For each of 11 crystals of the NiAs type that contain sulfur, we calculated the density, lattice parameter c, Fermi velocity and volume per atom with PBEsol, using the unnamed plane-wave code.

| crystal | density (g/cm³) | c (Å) | mean Fermi velocity (×10⁵ m/s) | volume per atom (Å³) |
|---|---|---|---|---|
| TaS | 11.8 | 6.66 | 6.191 | 14.95 |
| HfS | 10.6 | 7.00 | 5.058 | 16.48 |
| LuS | 9.0 | 6.79 | 4.520 | 19.11 |
| PdS | 7.3 | 5.65 | 4.308 | 15.72 |
| ZrS | 6.0 | 7.01 | 3.831 | 17.10 |
| LaS | 5.7 | 7.30 | 3.752 | 25.11 |
| CuS | 5.6 | 5.20 | 4.706 | 14.20 |
| VS | 5.4 | 6.06 | 3.792 | 12.76 |
| CrS | 5.2 | 5.50 | 3.136 | 13.37 |
| TiS | 4.7 | 6.41 | 2.772 | 14.27 |
| ScS | 3.7 | 6.37 | 3.740 | 17.36 |

Crystals with a larger lattice parameter c tend to have a larger volume per atom as well, though not without exceptions. Compare TaS and ScS. The lattice parameter c of TaS (6.66 Å) is larger than that of ScS (6.37 Å), but the volume per atom of TaS (14.95 Å³) is smaller than that of ScS (17.36 Å³). The series TiS 14.27 Å³, ZrS 17.10 Å³, HfS 16.48 Å³ shows no steady trend in volume per atom down the group. The largest volume per atom in the table, 25.11 Å³, is found for LaS. At the other end, VS has the smallest volume per atom, 12.76 Å³.